We consider 7 crystals of three elements. Their densities of states near the Fermi level were computed in ABINIT at the AM05 level and are listed below. A prior relaxation with PBE provided the crystal structures. The mean atomic mass depends only on the formula. It is therefore not an outcome of the calculations.

| crystal | structure | mean atomic mass (u) | DOS within 0.2 eV of the Fermi level (states/eV per atom) |
|---|---|---|---|
| TiGa2Ag | Heusler | 73.80 | 0.923 |
| TiCu2Ag | Heusler | 70.71 | 0.793 |
| Al2CoMo | P4/mmm | 52.21 | 0.650 |
| Ti2PBr | P-6m2 | 51.65 | 0.611 |
| NbSiC2 | P3m1 | 36.25 | 0.595 |
| ZnGa2Ir2 | I4/mmm | 117.85 | 0.508 |
| BaTaO3 | cubic perovskite | 73.26 | 0.244 |

The density of states near the Fermi level spans a range from 0.244 states/eV per atom for BaTaO3 to 0.923 states/eV per atom for TiGa2Ag. Knowing the mean atomic mass of a crystal in this table does not tell us much about its density of states near the Fermi level. A similar mean atomic mass does not imply a similar density of states near the Fermi level. For TiGa2Ag the values are 73.80 u and 0.923 states/eV per atom. For BaTaO3 they are 73.26 u and 0.244 states/eV per atom. Of the crystals listed, 3 contain titanium. Their mean density of states near the Fermi level is 0.776 states/eV per atom. The mean for the remainder is 0.499 states/eV per atom.